### Calculated distance to the site's neighbours and density of states near the Fermi level for point defects in crystals that contain vanadium

Below are distance to the site's neighbours and density of states near the Fermi level of 12 point defects in crystals that contain vanadium. They come from PBEsol calculations run in the unnamed code.

\begin{tabular}{lrrrr}
\hline
crystal & crystal structure & defect & mean distance to neighbours (Å) & DOS within 0.4 eV of the Fermi level (states/eV per atom) \\
\hline
ZrV2 & I4\_1/amd & 12.5\% Ta, +2.4\% biaxial strain in the (001) plane & 3.003 & 1.70 \\
V3Sn & Pm-3n & 16.7\% Mo & 2.859 & 1.18 \\
TiVSiGe & Pm & Ga-doped, −0.8\% biaxial strain in the (010) plane, cell of 24 atoms & 2.738 & 0.69 \\
V3Ni & Pm-3n & Mo-doped, cell of 32 atoms & 2.704 & 1.33 \\
V3Ir & Pm-3n & 25\% Pt & 2.663 & 0.90 \\
V3Co & Pm-3n & Mn-doped, cell of 32 atoms & 2.645 & 1.10 \\
V & bcc & 12.5\% Ti & 2.588 & 1.70 \\
VCo2WSi2 & Pmc2\_1 & 25\% Ni & 2.578 & 0.73 \\
VSe2 & – & Ti-doped, sheet, cell of 36 atoms & 2.503 & 0.57 \\
VMoB4 & Pmmm & W-doped, cell of 24 atoms & 2.364 & 0.46 \\
Ti2Ta2VC5 & R-3m & 16.7\% Pb & 2.323 & 0.34 \\
V2AlC & P6\_3/mmc & P-doped, cell of 32 atoms & 2.165 & 0.60 \\
\hline
\end{tabular}

As a tendency, a larger distance to the site's neighbours goes with a higher density of states near the Fermi level. One exception involves Ga-doped TiVSiGe and V with 12.5% Ti. Of the two, Ga-doped TiVSiGe has the larger distance to the site's neighbours, 2.738 Å to 2.588 Å. Its density of states near the Fermi level, at 0.69 states/eV per atom, is lower than the 1.70 states/eV per atom of V with 12.5% Ti. Consider V with 12.5% Ti and VCo2WSi2 with 25% Ni. Their distance to the site's neighbours is almost equal, at 2.588 Å and 2.578 Å. Their density of states near the Fermi level is not, at 1.70 states/eV per atom and 0.73 states/eV per atom.